### Calculated longitudinal speed of sound, Young's modulus and volume per atom for crystals that contain oxygen

Below are 15 crystals that contain oxygen. For each one, the table shows the longitudinal speed of sound, Young's modulus and volume per atom that come out of our MACE-MPA-0 calculations in MACE 0.3.16.

| crystal | longitudinal speed of sound (km/s) | Young's modulus (GPa) | volume per atom (Å³) |
|---|---|---|---|
| HgO (wurtzite) | 3.07 | 20 | 18.7 |
| Li2NbVO6 (Amm2) | 5.28 | 47 | 14.0 |
| Zn6Te5O (P31m) | 3.73 | 56 | 25.7 |
| BaTeO4 (I4_1/a) | 4.21 | 64 | 18.0 |
| Ba3GeSnB6O16 (P1) | 4.87 | 77 | 12.8 |
| HfCd4SnO8 (P2/m) | 4.93 | 118 | 13.3 |
| Ga3InO6 (R3) | 6.54 | 197 | 10.7 |
| Al2GaBiO6 (R3) | 6.31 | 205 | 10.5 |
| TaInSi2O8 (I-4m2) | 7.27 | 213 | 11.0 |
| Al3BiO6 (R3) | 6.74 | 215 | 10.3 |
| HfGeSn2O8 (Immm) | 6.42 | 228 | 11.9 |
| LaAl2SbO6 (P4/mmm) | 7.21 | 270 | 10.9 |
| HfSiGeSnO8 (Cmmm) | 7.29 | 292 | 10.7 |
| GeO2 (rutile) | 7.95 | 321 | 9.7 |
| SiGeO4 (Cmmm) | 9.55 | 408 | 8.9 |

If we compare any two crystals, the one with the larger volume per atom most often has the lower longitudinal speed of sound. Compare TaInSi2O8 with Al2GaBiO6. With 11.0 Å³ against 10.5 Å³, TaInSi2O8 has the larger volume per atom, yet its longitudinal speed of sound of 7.27 km/s comes out higher than the 6.31 km/s we find for Al2GaBiO6. The volume per atom runs from 8.9 Å³ for SiGeO4 up to 25.7 Å³ for Zn6Te5O.